### Point defects in crystals that contain selenium, calculated outward shift of the neighbours, density of states near the Fermi level and defect formation energy

This table gives 14 point defects in crystals that contain selenium with their outward shift of the neighbours, density of states near the Fermi level and defect formation energy, calculated in VASP with r2SCAN+D3(BJ).

| crystal | crystal structure | defect | mean outward shift of neighbours (Å) | DOS within 0.4 eV of the Fermi level (states/eV per atom) | defect formation energy (eV) |
|---|---|---|---|---|---|
| ZrHfTeSe3 | P3m1 | Hf vacancy, cell of 23 atoms | 0.12 | 0.19 | 5.21 |
| TaWSeS3 | P3m1 | S-on-W antisite, cell of 24 atoms | 0.08 | 0.48 | 5.77 |
| Pt5TeSe8S | P3m1 | Pt vacancy (site 2 of 5), cell of 44 atoms | 0.07 | 0.27 | 3.18 |
| TaWSe2S2 | P3m1 | Ta vacancy, cell of 23 atoms | 0.04 | 0.24 | 4.56 |
| PtTeSe | P-3m1 | Te-on-Se antisite, cell of 24 atoms | 0.04 | 0.33 | −0.07 |
| NbBSe | R-3m | B vacancy, cell of 23 atoms | 0.03 | 0.28 | 2.47 |
| NbSe2 | P6_3/mmc | Nb vacancy, cell of 23 atoms | 0.03 | 0.58 | 1.65 |
| Hf3Te3Se2S | P3m1 | Se vacancy (site 1 of 2), cell of 35 atoms | 0.02 | 0.28 | 4.55 |
| TaMoSe2S2 | R3m | Ta-on-Mo antisite, cell of 24 atoms | 0.02 | 0.44 | −0.69 |
| NbW3SeS7 | P3m1 | W vacancy (site 1 of 3), cell of 35 atoms | 0.01 | 0.35 | 5.64 |
| NbMo3Se8 | Pmm2 | Mo vacancy (site 3 of 3), cell of 23 atoms | 0.00 | 0.59 | 5.57 |
| PtSnSe4 | P-3m1 | Sn-on-Se antisite (next to 3 Pt), cell of 24 atoms | 0.00 | 0.26 | 0.79 |
| HfTeSe | P3m1 | Se-on-Te antisite, cell of 27 atoms | −0.03 | 0.11 | −0.85 |
| TaWSe4 | P-3m1 | Ta vacancy, cell of 35 atoms | −0.05 | 0.32 | 4.60 |

The outward shift of the neighbours of the Hf vacancy in ZrHfTeSe3, 0.12 Å, is the largest in the table. That of the Ta vacancy in TaWSe4, −0.05 Å, is the smallest. Outward shift of the neighbours and defect formation energy are not clearly related here. The defect energies are for neutral defects, with atoms exchanged with the pure elements.